This table holds surface energy, mean nearest-neighbour distance and density of states near the Fermi level for 11 films that contain nickel. The calculations used r2SCAN as implemented in VASP.

```
crystal         crystal structure    film  surface energy (J/m²)  mean nearest-neighbour distance (Å)  DOS within 0.2 eV of the Fermi level (states/eV per atom)
Mg4Ni3(001)                  C2/m  16.0 Å                    1.2                                 2.46                                                       0.60
NiRuSiGe(100)                P2_1   9.3 Å                    2.1                                 2.35                                                       0.53
NiB(001)                     Cmcm  10.4 Å                    2.7                                 1.93                                                       0.27
Li2InNi(110)                F-43m  10.8 Å                    1.0                                 2.58                                                       0.45
NiRuMo(001)                  C2/m  18.0 Å                    3.1                                 2.53                                                       1.01
La2InNi2(100)              P4/mbm   3.8 Å                    1.0                                 2.52                                                       0.66
NiPdSi2(100)                 P2_1   4.5 Å                    0.8                                 2.38                                                       0.38
InNi(110)               CsCl type   6.6 Å                    1.0                                 2.64                                                       0.61
YAl3Ni(010)                  Pnma   8.0 Å                    1.6                                 2.51                                                       0.52
Ni2BiAs(11-20)              P-6m2   3.8 Å                    0.5                                 2.36                                                       0.56
TiNi3(0001)              P6_3/mmc  18.5 Å                    2.3                                 2.47                                                       0.43
```

Of all crystals here, NiRuMo(001) has the highest surface energy (3.1 J/m²) and Ni2BiAs(11-20) the lowest surface energy (0.5 J/m²). In this set, the surface energy does not follow the mean nearest-neighbour distance in any clear way. The mean surface energy is 1.0 J/m² for the 3 crystals that contain indium and 1.8 J/m² for the rest. NiRuMo(001) and La2InNi2(100) match closely in mean nearest-neighbour distance, at 2.53 Å and 2.52 Å. In surface energy they differ clearly, at 3.1 J/m² and 1.0 J/m².